Calculated elastic constant C44 and shear modulus of crystals that contain hydrogen

The values below are elastic constant C44 and shear modulus of 18 crystals that contain hydrogen, computed with PET-OMat-S+D3(BJ) as implemented in UPET.

```
crystal                    C44 (GPa)  shear modulus (GPa)
CsKMnH6 (F-43m)                  4.6                  5.1
CsRbMnH6 (F-43m)                 5.4                  5.5
CaReH9 (P6_3/mmc)                5.9                 16.2
SrLiTiH6 (F-43m)                21.6                 22.5
SrReH9 (P6_3/mmc)               22.7                 30.3
Li2HCl (R-3m)                   24.3                 23.9
SrH2 (fluorite)                 28.7                 28.6
Sr2CaGa3Sn3H3 (R3)              33.5                 31.5
CaH2 (fluorite)                 36.5                 38.2
TlHO2 (Pa-3)                    37.3                 34.5
SrGaGeH (P3m1)                  45.1                 43.1
SrAlGeH (P3m1)                  47.0                 44.1
Sr2CaGa3Si3H3 (R3)              48.3                 47.1
CaLiH3 (cubic perovskite)       58.2                 61.0
InHO2 (Pa-3)                    66.0                 64.3
LuHO2 (Pa-3)                    72.9                 65.4
ScHO2 (Pa-3)                    79.1                 84.2
AlHO2 (Pa-3)                   133.5                145.6
```

The shear modulus ranges from 5.1 GPa for CsKMnH6 to 145.6 GPa for AlHO2. Where the elastic constant C44 is higher, the shear modulus is usually higher too. Li2HCl has a higher elastic constant C44 than SrReH9 (24.3 GPa against 22.7 GPa), yet its shear modulus is lower: 23.9 GPa against 30.3 GPa. Averaged over the 5 crystals that contain oxygen, the shear modulus is 78.8 GPa, compared with 30.5 GPa for the rest.